### Lattice parameter a, density of states near the Fermi level, density and formation energy of crystals of space group P-6m2 that contain nitrogen

The table lists the lattice parameter a, density of states near the Fermi level, density and formation energy of 13 crystals of space group P-6m2 that contain nitrogen, calculated with LDA in SIESTA 5.4.2. Not all of these crystals are necessarily makeable, and calculations of this kind do not decide the matter. Some exist only on paper.

```
crystal   a (Å)  DOS within 0.2 eV of the Fermi level (states/eV per atom)  density (g/cm³)  formation energy (eV/atom)
AgHgN      3.85                                                       0.10            10.05                      0.5823
CdAgN      3.80                                                       0.08             7.51                      0.3785
TaVCN      3.54                                                       0.46             9.47                     -0.9804
TiBPN      3.27                                                       0.25             3.69                     -0.8388
CuAgN      3.23                                                       0.39             7.98                      0.3938
MgSiN2     3.21                                                       0.55             2.64                      0.0521
Hf2CN      3.15                                                       0.21            13.71                     -1.6192
Zr3HfN4    3.14                                                       0.28             9.16                     -2.3950
Zr3MoN4    3.07                                                       0.56             7.95                     -1.9301
ZrTiN2     3.03                                                       0.27             6.65                     -2.2754
HfTaN2     2.99                                                       0.31            15.12                     -2.0736
Nb2MoCN2   2.92                                                       0.31             8.51                     -1.0850
Ta2MoN3    2.89                                                       0.38            13.50                     -1.4912
```

HfTaN2 and MgSiN2 mark the two ends of the density range, at 15.12 g/cm³ and 2.64 g/cm³ respectively. A comparison of the lattice parameter a and density columns reveals no consistent trend. Among the entries, 3 crystals contain tantalum. Their mean density is 12.70 g/cm³, against 7.79 g/cm³ for the rest of the table.